Using SCAN in VASP, we obtain the net spin moments per atom of 12 crystals that contain manganese. The table below lists the results. We use crystal structures that were relaxed beforehand with PBEsol. The formula fixes the mean atomic mass, so this column does not depend on the calculations.

```
crystal	structure	mean atomic mass (u)	net moment per atom (μB)
MnFePt6	P4/mmm	160.2	1.2
Ba3Mn2IrO9	R3m	57.2	0.1
MnCoO3	R-3	32.4	0.0
NbMnB4	Pmmm	31.8	0.0
Mn2NiHg3	P4/mmm	128.4	1.4
Mn2NiCuSb2	P-4m2	79.3	1.5
ZrMnO3	R-3	38.8	0.0
MnBiS2Cl	C2/m	72.7	1.0
Mn2TeSe	P3m1	79.1	2.5
Ba2MnFeO6	P4/mmm	48.1	0.7
MnPtSb	P4_2/mmc	123.9	1.5
MnFe3Co2Ni6	Pm	57.7	1.6
```

The mean atomic mass hardly separates Ba3Mn2IrO9 (57.2 u) from MnFe3Co2Ni6 (57.7 u), yet their net spin moment per atom does: 0.1 μB against 1.6 μB. In most cases, a crystal with a higher mean atomic mass also has a larger net spin moment per atom. An exception is MnFePt6: its mean atomic mass of 160.2 u is higher than that of Mn2TeSe (79.1 u), while its net spin moment per atom of 1.2 μB is smaller than that of Mn2TeSe (2.5 μB). For the crystals that contain oxygen, 4 in number, the mean net spin moment per atom is 0.2 μB, while the remaining crystals average 1.3 μB.